# Calculated surface energy and density of states near the Fermi level of films with (10-10) faces

This section turns to 19 films with (10-10) faces, whose surface energy and density of states near the Fermi level were computed with PBEsol as implemented in GPAW 26.7.0 and are listed in the table that follows.

```
crystal          crystal structure    film  surface energy (J/m²)  DOS within 0.2 eV of the Fermi level (states/eV per atom)
Sr(10-10)                      hcp   3.6 Å                    0.4                                                       1.59
LiMg2(10-10)                 P-3m1  10.9 Å                    0.7                                                       0.48
Ag2F(10-10)              CdI2 type   7.6 Å                    0.7                                                       0.16
AlCu(10-10)                   R-3m   6.3 Å                    1.1                                                       0.33
Y2In(10-10)               P6_3/mmc  13.8 Å                    1.2                                                       1.01
CoAg(10-10)                   R-3m   5.4 Å                    1.4                                                       1.17
MnInCu4(10-10)              P6_3mc   8.4 Å                    1.6                                                       0.41
Cu(10-10)                      hcp  10.9 Å                    1.7                                                       0.36
VP(10-10)                NiAs type   5.4 Å                    1.9                                                       0.97
TiC(10-10)                P6_3/mmc   9.3 Å                    2.0                                                       0.15
Ti2NbAl3(10-10)              P-3m1  15.6 Å                    2.1                                                       0.79
Ti(10-10)                      hcp  10.1 Å                    2.2                                                       1.61
FeNi(10-10)                   R-3m   5.0 Å                    2.7                                                       1.08
Zr2NbN3(10-10)               P-3m1  11.0 Å                    2.7                                                       0.46
ZrTi2N3(10-10)               P-3m1  10.6 Å                    2.9                                                       0.49
Nb2AlC(10-10)             P6_3/mmc   8.0 Å                    3.1                                                       0.64
Ti3CN2(10-10)                P-3m1   5.2 Å                    3.4                                                       0.51
WMo2(10-10)              CdI2 type   7.7 Å                    3.5                                                       0.88
HfNbC2(10-10)                 R-3m   5.5 Å                    3.9                                                       0.57
```

The surface energy offers little guidance as to the density of states near the Fermi level here, since the two show no clear connection across the table. Within this set, Ti(10-10) has the highest density of states near the Fermi level, at 1.61 states/eV per atom, whereas TiC(10-10) has the lowest density of states near the Fermi level, at 0.15 states/eV per atom. Averaging the density of states near the Fermi level separately gives 0.37 states/eV per atom for the 3 crystals that contain copper and 0.79 states/eV per atom for the rest of the table.